The change in volume per atom and distance to the site's neighbours of point defects in crystals that contain sulfur

Using the chgnet package and CHGNet 0.3.0, we calculated the change in volume per atom and distance to the site's neighbours for 9 point defects in crystals that contain sulfur, and the table shows the results.

| crystal | crystal structure | defect | change in volume (%) | mean distance to neighbours (Å) |
|---|---|---|---|---|
| In2CS | P3m1 | 5.56% Sn, +1% biaxial strain in the (0001) plane | −0.12 | 2.163 |
| ZnS | P6_3mc | 4.17% F | −1.11 | 2.248 |
| FePS | P2_1/c | 6.25% Si | 0.67 | 2.323 |
| MnGa2S4 | I-4 | 10% Zn | 0.43 | 2.364 |
| Mg2Zn3S5 | R3m | Se-doped, cell of 30 atoms | 0.93 | 2.522 |
| LuS | rock salt | Ti-doped, cell of 32 atoms | −0.65 | 2.637 |
| Cd6SeS5 | P3m1 | 6.67% As | 1.04 | 2.648 |
| MgCdSeS | R3m | 14.3% Br | 0.90 | 2.835 |
| SnPbSeS | Pmm2 | 12.5% P | 1.09 | 2.908 |

SnPbSeS with 12.5% P has the largest change in volume per atom in the table, at 1.09 %, and ZnS with 4.17% F the smallest, at −1.11 %. A larger distance to the site's neighbours mostly comes with a larger change in volume per atom. Ti-doped LuS and FePS with 6.25% Si go against this trend. Ti-doped LuS has the larger distance to the site's neighbours (2.637 Å against 2.323 Å), yet its change in volume per atom is smaller, at −0.65 % against 0.67 %.